**Calculated substitution energy, change in volume per atom and distance to the site's neighbours for sodium-doped crystals**

The substitution energy, change in volume per atom and distance to the site's neighbours given below for 15 sodium-doped crystals come from calculations with PBEsol in VASP.

| crystal | crystal structure | defect | substitution energy (eV) | change in volume (%) | mean distance to neighbours (Å) |
|---|---|---|---|---|---|
| Fe2CuO4 | spinel | Na-doped, cell of 28 atoms | -1.44 | 2.12 | 2.0796 |
| ZnCu | R-3m | Na-doped, +1.5% biaxial strain in the (111) plane, cell of 32 atoms | 1.42 | 0.91 | 2.6520 |
| NbW2 | cubic Laves | Na-doped, cell of 24 atoms | 2.71 | 0.41 | 3.1200 |
| EuB6 | Pm-3m | Na-doped, cell of 28 atoms | 2.90 | 0.38 | 3.0342 |
| ZrTiMoSi6 | P2 | Na-doped, cell of 36 atoms | 4.20 | -0.04 | 2.7294 |
| K2SnCl6 | P2_1/c | Na-doped, cell of 36 atoms | 0.65 | -0.22 | 3.1562 |
| TaWMoN3 | P3m1 | Na-doped, cell of 24 atoms | 1.39 | -0.23 | 2.2881 |
| HfMoN2 | P-6m2 | Na-doped, cell of 36 atoms | 1.17 | -0.38 | 2.3074 |
| Ba2ZrHfO6 | P4/mmm | Na-doped, cell of 30 atoms | 4.85 | -0.50 | 2.9855 |
| HfTi2N3 | P-3m1 | Na-doped, cell of 24 atoms | 2.55 | -0.56 | 2.2554 |
| CaMgF4 | P4/mmm | Na-doped, cell of 24 atoms | 6.71 | -0.56 | 2.3536 |
| SrAl4 | I4/mmm | Na-doped, cell of 25 atoms | 1.50 | -0.75 | 3.4587 |
| SrZrPI | R3m | Na-doped, cell of 28 atoms | 0.90 | -0.77 | 2.8194 |
| K4HgP2 | R-3m | Na-doped, cell of 28 atoms | 0.25 | -1.58 | 3.5569 |
| K3TaO8 | I-42m | Na-doped, cell of 24 atoms | 0.60 | -3.15 | 2.6954 |

Na-doped K4HgP2 stands out with the largest distance to the site's neighbours, 3.5569 Å, whereas the smallest value, 2.0796 Å, is found for Na-doped Fe2CuO4. Within this table, the change in volume per atom and the distance to the site's neighbours show no clear relation to each other. For the 3 crystals that contain nitrogen, the mean distance to the site's neighbours comes to 2.2836 Å, and for the rest it comes to 2.8867 Å.

Defect energies are given for neutral defects, with the pure elements as the source and sink of atoms.